Maximum zone-centre phonon frequency without LO shift, minimum optical phonon frequency and density of crystals that contain antimony

Below, 9 crystals that contain antimony are listed together with their maximum zone-centre phonon frequency without LO shift, minimum optical phonon frequency and density. All values were computed in UPET with PET-OMAD-S.

```
crystal       structure  max. phonon at Γ, no LO shift (cm⁻¹)  min. optical phonon at Γ (cm⁻¹)  density (g/cm³)
Sc6AlB2Sb        P4/mmm                                542.82                              102             3.78
AlB2SbP2           P3m1                                705.91                               94             3.90
VGe2Sb              R3m                                260.48                               88             6.93
Al3Ga2Sb3As2         Cm                                334.08                               50             4.64
CaBe2Sb2          P-3m1                                401.79                               40             4.67
Al2In2Sb3P         P3m1                                403.17                               33             4.81
AlGa5Sb6           P3m1                                317.91                               28             5.35
AlIn5Sb4P2         P3m1                                411.76                               24             5.24
InSbAsP            Pmm2                                179.57                             -129             6.39
```

Density and maximum zone-centre phonon frequency without LO shift are negatively correlated in this set: crystals whose density is higher mostly have a lower maximum zone-centre phonon frequency without LO shift. AlIn5Sb4P2 and Al3Ga2Sb3As2 run counter to this tendency. With 5.24 g/cm³, AlIn5Sb4P2 has a higher density than Al3Ga2Sb3As2 with 4.64 g/cm³, but a higher maximum zone-centre phonon frequency without LO shift: 411.76 cm⁻¹ compared with 334.08 cm⁻¹. Separating the 6 crystals that contain aluminium from the others gives mean densities of 4.62 g/cm³ and 6.00 g/cm³, respectively.

Imaginary phonon frequencies are listed in the table as negative values. Any such value shows that the structure, in this form, is not stable.